Crystals of space group Pc: shear modulus, Poisson's ratio and lattice parameter a

For 8 crystals of space group Pc, the table gives the shear modulus, Poisson's ratio and lattice parameter a as calculated in the unnamed plane-wave code at the PBEsol level.

| crystal | shear modulus (GPa) | Poisson's ratio | a (Å) |
|---|---|---|---|
| PdPtCl4 | 4.49 | 0.2851 | 5.6927 |
| PdPtBr4 | 6.88 | 0.2383 | 6.2306 |
| PdPtI4 | 9.95 | 0.1859 | 6.7697 |
| Ga2CuAgTe3Se | 20.21 | 0.3319 | 7.3426 |
| Y3InO6 | 63.66 | 0.3214 | 5.6598 |
| Mg2GeSnN4 | 70.22 | 0.2837 | 5.3319 |
| Mg2SiGeN4 | 92.88 | 0.2641 | 5.0852 |
| TaNbP2 | 120.34 | 0.2601 | 4.6877 |

No clear trend links the lattice parameter a to the Poisson's ratio across these crystals.

Calculations of this kind do not show whether all of these crystals can be made. Some of them exist only on paper.